### Overview of the surface energy and mean nearest-neighbour distance of films with (10-10) faces

I computed the surface energy and mean nearest-neighbour distance of 14 films with (10-10) faces at the PET-OMAD-S level with UPET 0.3.1, and the table below summarizes the values.

<table>
<tr><th>crystal</th><th>crystal structure</th><th>film</th><th>surface energy (J/m²)</th><th>mean nearest-neighbour distance (Å)</th></tr>
<tr><td>Na3Bi(10-10)</td><td>P6_3/mmc</td><td>9.4 Å</td><td>0.6</td><td>3.024</td></tr>
<tr><td>AuSn(10-10)</td><td>NiAs type</td><td>11.3 Å</td><td>0.7</td><td>2.795</td></tr>
<tr><td>Pb2SeS(10-10)</td><td>R-3m</td><td>6.1 Å</td><td>0.5</td><td>2.753</td></tr>
<tr><td>CdTe(10-10)</td><td>wurtzite</td><td>8.1 Å</td><td>0.2</td><td>2.750</td></tr>
<tr><td>LiAg(10-10)</td><td>R-3m</td><td>5.9 Å</td><td>0.9</td><td>2.676</td></tr>
<tr><td>Zn(10-10)</td><td>hcp</td><td>13.8 Å</td><td>0.8</td><td>2.617</td></tr>
<tr><td>Ru(10-10)</td><td>hcp</td><td>9.3 Å</td><td>3.2</td><td>2.602</td></tr>
<tr><td>RhTe2(10-10)</td><td>CdI2 type</td><td>6.8 Å</td><td>0.6</td><td>2.593</td></tr>
<tr><td>PdPtSi(10-10)</td><td>P-62m</td><td>11.1 Å</td><td>1.8</td><td>2.416</td></tr>
<tr><td>ZnSe(10-10)</td><td>wurtzite</td><td>10.5 Å</td><td>0.4</td><td>2.389</td></tr>
<tr><td>Hf2CN(10-10)</td><td>P-3m1</td><td>5.4 Å</td><td>2.3</td><td>2.195</td></tr>
<tr><td>ZrTa2C3(10-10)</td><td>P-3m1</td><td>11.0 Å</td><td>4.0</td><td>2.128</td></tr>
<tr><td>Ta2NbC3(10-10)</td><td>P-3m1</td><td>8.2 Å</td><td>3.6</td><td>2.085</td></tr>
<tr><td>TiNbC2(10-10)</td><td>R-3m</td><td>4.5 Å</td><td>4.1</td><td>2.041</td></tr>
</table>

Looking at the mean nearest-neighbour distances and surface energies together, a larger mean nearest-neighbour distance is mostly accompanied by a lower surface energy. The tendency does not hold for LiAg(10-10) and ZnSe(10-10). The mean nearest-neighbour distance of LiAg(10-10) is larger (2.676 Å, against 2.389 Å for ZnSe(10-10)). Its surface energy is higher (0.9 J/m², against 0.4 J/m²).

The smallest mean nearest-neighbour distance in this set is that of TiNbC2(10-10) (2.041 Å), and the largest is that of Na3Bi(10-10) (3.024 Å). A similar mean nearest-neighbour distance does not imply a similar surface energy, as Zn(10-10) and Ru(10-10) show: their mean nearest-neighbour distances are 2.617 Å and 2.602 Å, their surface energies 0.8 J/m² and 3.2 J/m².